Volume per atom and density of crystals of the CsCl type: calculated values

In the table, calculated values of the volume per atom and density are given for 6 crystals of the CsCl type. The calculations were performed with GPAW at the BLYP level. The column for the mean atomic mass is given by the formula and does not depend on the calculations. Slightly too large volumes, and hence slightly too low densities, are usually obtained with BLYP.

\begin{tabular}{lrrr}
\hline
crystal & volume per atom (Å³) & mean atomic mass (u) & density (g/cm³) \\
\hline
InPd & 19.5 & 111 & 9.4 \\
YHg & 27.1 & 145 & 8.9 \\
AlO & 11.0 & 21 & 3.2 \\
PbTe & 34.9 & 167 & 8.0 \\
NaCl & 22.4 & 29 & 2.2 \\
CuO & 9.6 & 40 & 6.9 \\
\hline
\end{tabular}

Of all entries, PbTe has the largest volume per atom and CuO the smallest, with 34.9 Å³ and 9.6 Å³ respectively. The mean atomic mass and the volume per atom are found to rise together in most cases. InPd goes against this: its mean atomic mass is higher than that of NaCl (111 u against 29 u), yet its volume per atom is smaller (19.5 Å³ against 22.4 Å³).